Calculated mean nearest-neighbour distance and maximum atomic spin moment of films with (001) faces that contain oxygen

For 9 films with (001) faces that contain oxygen, the mean nearest-neighbour distance and maximum atomic spin moment were calculated with PBE in GPAW 26.7.0. The results are given in the following table.

```
crystal,crystal structure,film,mean nearest-neighbour distance (Å),max. spin moment of an atom (μB)
VO2(001),rutile,5.7 Å,1.78,1.112
NiWO4(001),P2/c,7.4 Å,1.84,1.573
V2Sn3O10(001),–,"8 Å, V at the surface",1.92,0.961
SrCaMnO4(001),–,"12 Å, Ca at the surface",2.08,2.617
SrFePbO4(001),–,"12 Å, Pb at the surface",2.09,2.703
SrMnPbO4(001),–,"12 Å, Pb at the surface",2.11,2.648
Sr2MnO4(001),–,"12 Å, Sr at the surface",2.11,2.618
BaSrMnO4(001),–,"12 Å, Ba at the surface",2.13,2.617
MnFeO2(001),I4_1/amd,6.7 Å,2.15,4.158
```

The mean nearest-neighbour distance ranges from 1.78 Å for VO2(001) to 2.15 Å for MnFeO2(001). As a rule, though not without exceptions, the crystals with the larger maximum atomic spin moment are also those with the larger mean nearest-neighbour distance. This does not hold for SrFePbO4(001) and BaSrMnO4(001). The maximum atomic spin moment is 2.703 μB for SrFePbO4(001) and 2.617 μB for BaSrMnO4(001), whereas the mean nearest-neighbour distance is 2.09 Å for SrFePbO4(001) and 2.13 Å for BaSrMnO4(001), so that the mean nearest-neighbour distance of SrFePbO4(001) is smaller.